The table below lists the density, maximum atomic spin moment and volume per atom of 14 crystals that contain oxygen, calculated with PBEsol in Quantum ESPRESSO.

\begin{tabular}{lrrr}
\hline
crystal & density (g/cm³) & max. spin moment of an atom (μB) & volume per atom (Å³) \\
\hline
NaVO2 (R-3m) & 4.301 & 1.472 & 10.22 \\
CoCuRh4O8 (F-43m) & 7.277 & 2.292 & 10.79 \\
Sc2FeSO3 (P-6m2) & 3.759 & 3.110 & 14.25 \\
TaNbCr2O8 (Imm2) & 6.534 & 2.294 & 10.71 \\
La3TiO6 (P-62m) & 4.683 & 0.327 & 19.88 \\
Ti3VO6 (R3) & 4.797 & 1.284 & 10.06 \\
CrPbO4 (Cmmm) & 7.650 & 1.667 & 11.69 \\
La2CoGeO6 (P4/mmm) & 7.425 & 1.327 & 11.30 \\
Na2IrO3 (C2/m) & 7.005 & 0.455 & 11.31 \\
ZnCoO3 (R-3) & 6.150 & 0.656 & 9.31 \\
ZrRuPb2O6 (Fm-3m) & 8.945 & 1.037 & 13.04 \\
CsVMo2O8 (P-3m1) & 3.811 & 1.224 & 18.29 \\
YCrO3 (Pnma) & 5.834 & 2.319 & 10.75 \\
LaVO3 (cubic perovskite) & 6.966 & 0.389 & 11.34 \\
\hline
\end{tabular}

When maximum atomic spin moment is compared with volume per atom, no clear pattern is found for these crystals. A mean maximum atomic spin moment of 0.681 μB is obtained for the 3 crystals that contain lanthanum, compared with 1.619 μB for the others. In terms of maximum atomic spin moment, Sc2FeSO3 comes out on top with 3.110 μB, and La3TiO6 at the bottom with 0.327 μB.

Not all of these crystals are necessarily accessible in practice. Such calculations cannot show this, and some of the structures are hypothetical.